# Change in volume per atom, maximum gap near the Fermi level and distance to the site's neighbours of point defects in crystals that contain zinc

For 13 point defects in crystals that contain zinc, the change in volume per atom, maximum gap near the Fermi level and distance to the site's neighbours were calculated with PBE. The calculations were done in VASP. The table shows the results.

| crystal | crystal structure | defect | change in volume (%) | max. gap near the Fermi level (eV) | mean distance to neighbours (Å) |
|---|---|---|---|---|---|
| Zn2SnO4 | Imma | Si-doped, cell of 28 atoms | -4.160 | 1.01 | 1.86 |
| Li2ZnSnS4 | I-4 | Ga-doped, cell of 32 atoms | -1.728 | 2.15 | 2.31 |
| K2MgZnF6 | Fm-3m | Na-doped, cell of 30 atoms | -1.030 | 5.35 | 2.85 |
| ZnTe | zinc blende | Cu-doped, cell of 32 atoms | -1.022 | 1.01 | 2.59 |
| Mg4ZnO5 | R-3m | Li-doped, cell of 40 atoms | -0.375 | 3.30 | 2.17 |
| Zn4CdSe5 | R3m | 6.67% As | -0.191 | 0.71 | 2.43 |
| ZnSnO3 | R-3 | 12.5% Cu | -0.174 | 0.60 | 2.08 |
| ZnBeO2 | P3m1 | Al-doped, cell of 36 atoms | 0.075 | 2.21 | 1.79 |
| Mg2ZnO3 | Immm | Ga-doped, cell of 30 atoms | 1.751 | 2.34 | 2.14 |
| ZnCdTeSe | Pmm2 | Cl-doped, cell of 32 atoms | 2.140 | 0.59 | 2.98 |
| Zn2CdSeS2 | Imm2 | Br-doped, cell of 30 atoms | 2.340 | 1.11 | 2.79 |
| ZnS | wurtzite | 12.5% Br, −0.5% biaxial strain in the (0001) plane | 3.112 | 1.52 | 2.80 |
| MgZnO2 | Cm | 11.1% La, −2% biaxial strain in the (10-10) plane | 3.255 | 1.47 | 2.26 |

The largest distance to the site's neighbours in the table belongs to Cl-doped ZnCdTeSe (2.98 Å). The smallest distance to the site's neighbours belongs to Al-doped ZnBeO2 (1.79 Å). The distance to the site's neighbours does not show a clear connection to the change in volume per atom here.